### Mean nearest-neighbour distance and formation energy across crystals of space group P3m1

These are calculated values, not measured ones: mean nearest-neighbour distance and formation energy for 9 crystals of space group P3m1, computed with WC using SIESTA 5.4.2. The mean atomic mass column needs no calculation, since it is fixed by the formula.

| crystal | mean nearest-neighbour distance (Å) | mean atomic mass (u) | formation energy (eV/atom) |
|---|---|---|---|
| AlGa2N3 | 1.926 | 34.74 | -1.07 |
| Si7Sn | 2.393 | 39.41 | 0.09 |
| GaAgO2 | 1.947 | 52.40 | -0.95 |
| MgZn2Se2S | 2.595 | 57.51 | -0.83 |
| CdZnS2 | 2.388 | 60.48 | -0.71 |
| MgCd2Se2S | 2.730 | 73.19 | -0.83 |
| MgHg2Se2S | 2.735 | 102.58 | -0.69 |
| HgPbS2 | 2.607 | 117.98 | -0.39 |
| Cd2HgTe2Se | 2.742 | 126.60 | -0.31 |

There is a tendency for the mean nearest-neighbour distance to be larger where the mean atomic mass is higher. The trend breaks for GaAgO2 and Si7Sn. Although GaAgO2 has the higher mean atomic mass of the two (52.40 u and 39.41 u), its mean nearest-neighbour distance is smaller, at 1.947 Å against 2.393 Å. The extremes of the mean nearest-neighbour distance are Cd2HgTe2Se at 2.742 Å and AlGa2N3 at 1.926 Å. The mean nearest-neighbour distance rises steadily down the group in MgZn2Se2S 2.595 Å, MgCd2Se2S 2.730 Å, MgHg2Se2S 2.735 Å.